## Data: maximum gap near the Fermi level, distance to the site's neighbours, change in volume per atom and substitution energy of indium-doped crystals

7 indium-doped crystals, maximum gap near the Fermi level, distance to the site's neighbours, change in volume per atom and substitution energy. All values calculated with PBEsol in Quantum ESPRESSO.

| crystal | crystal structure | defect | max. gap near the Fermi level (eV) | mean distance to neighbours (Å) | change in volume (%) | substitution energy (eV) |
|---|---|---|---|---|---|---|
| Y2AlGaO6 | R3 | In-doped, cell of 40 atoms | 3.7 | 2.23 | -0.6 | 4.70 |
| Zn2Al3GaO8 | R-3m | In-doped, cell of 28 atoms | 2.8 | 2.08 | 3.8 | 2.23 |
| SiC | wurtzite | In-doped, cell of 36 atoms | 2.0 | 2.13 | 2.7 | 4.27 |
| AlP | zinc blende | In-doped, cell of 32 atoms | 1.5 | 2.51 | 1.3 | 0.81 |
| ZnSiAs2 | I-42d | In-doped, cell of 32 atoms | 0.9 | 2.62 | 2.1 | 1.12 |
| MgGeAs2 | I-42d | In-doped, cell of 32 atoms | 0.7 | 2.61 | 1.4 | 0.49 |
| ZnHgS2 | P3m1 | In-doped, cell of 32 atoms | 0.2 | 2.48 | 0.4 | -0.43 |

Substitution energy: maximum 4.70 eV (In-doped Y2AlGaO6), minimum -0.43 eV (In-doped ZnHgS2). As a tendency, maximum gap near the Fermi level is larger in crystals whose substitution energy is higher. One exception: In-doped SiC, with substitution energy 4.27 eV, has a maximum gap near the Fermi level of 2.0 eV, while In-doped Zn2Al3GaO8, with substitution energy 2.23 eV, has 2.8 eV. So In-doped SiC has the higher substitution energy but its maximum gap near the Fermi level is smaller.

The energies given are for neutral defects, with the pure elements as the source and sink of exchanged atoms.